Calculations with PBEsol in GPAW 26.7.0 give the maximum atomic spin moments of the 15 crystals that contain lithium shown in the table. All structures had been relaxed with PBE before these calculations were made. Note on the columns: the mean atomic mass is obtained from the formula, not from the calculations.

| crystal | mean atomic mass (u) | max. spin moment of an atom (μB) |
|---|---|---|
| Li2Co3NiO8 (R3m) | 27 | 1.5 |
| CaLi3MnAs3 (R-3) | 43 | 2.1 |
| LiV2O4 (P2_1/m) | 25 | 1.3 |
| LiFeAs2O7 (C2) | 30 | 4.0 |
| LiZnAl4Fe2Ni4 (Pm) | 44 | 1.4 |
| LiCo3C (Pm-3m) | 39 | 0.7 |
| Li4CoCuO4 (P2/m) | 21 | 1.0 |
| NaLi2CuMoSe4 (P-42m) | 57 | 1.3 |
| Li2FeCo3O8 (R3m) | 27 | 3.5 |
| Li3Zn3Cr2 (P4mm) | 40 | 3.4 |
| LiFeP2O7 (P2_1) | 22 | 4.0 |
| CaLi3MnN3 (R-3) | 20 | 1.5 |
| LiV2O4 (spinel) | 25 | 1.2 |
| Li7MnAs4 (P-42m) | 34 | 2.3 |
| LiCoF4 (P2_1/c) | 24 | 3.1 |

The mean maximum atomic spin moment is 3.2 μB over the 4 crystals that contain iron and 1.8 μB over the rest. No clear trend connects the mean atomic mass with the maximum atomic spin moment for these crystals.